Effective electron mass and band gap: values for crystals that contain bromine

This table collects calculated effective electron mass and band gap for 18 crystals that contain bromine. All values come from PBE+D3(BJ) calculations carried out in VASP.

```
crystal,structure,electron mass (mₑ),band gap (eV)
SnBr2F2,Cmmm,0.385,1.203
CdHgI2Br2,Pmm2,0.246,1.421
AlAuBr2Cl2,Cm,0.248,1.325
VBr2,CdI2 type,1.075,1.099
CdHgBr2Cl2,P2_1/m,0.351,2.043
Bi4BrCl3O4,I4mm,0.394,2.473
Au4BrCl3,Imm2,0.190,1.570
LiAlBr4,Cmmm,0.332,2.395
Nb2Br5Cl3,Cm,1.905,0.800
As2IBrO2,P4mm,0.272,0.366
LiGaBr4,Cmmm,0.275,1.117
Li3AgAuBr5,Imm2,0.403,0.919
Ag3BrCl2,P-6m2,0.234,0.719
TiBr2Cl2,C2,3.960,1.750
RbAlPBr,Cc,0.297,2.075
NaGa2AgBr8,Amm2,0.500,2.717
LiInBr4,Cmmm,0.292,1.508
CsCdBr3,P6_3/mmc,0.329,2.871
```

Sorting the crystals by band gap leaves the effective electron mass without any clear pattern. Descending a group in one element gives the series LiAlBr4 0.332 mₑ, LiGaBr4 0.275 mₑ, LiInBr4 0.292 mₑ, yet the effective electron mass follows no single direction. Of the crystals listed, TiBr2Cl2 has the largest effective electron mass, at 3.960 mₑ, and Au4BrCl3 the smallest, at 0.190 mₑ.

Band gaps from PBE+D3(BJ) tend to fall below the measured ones.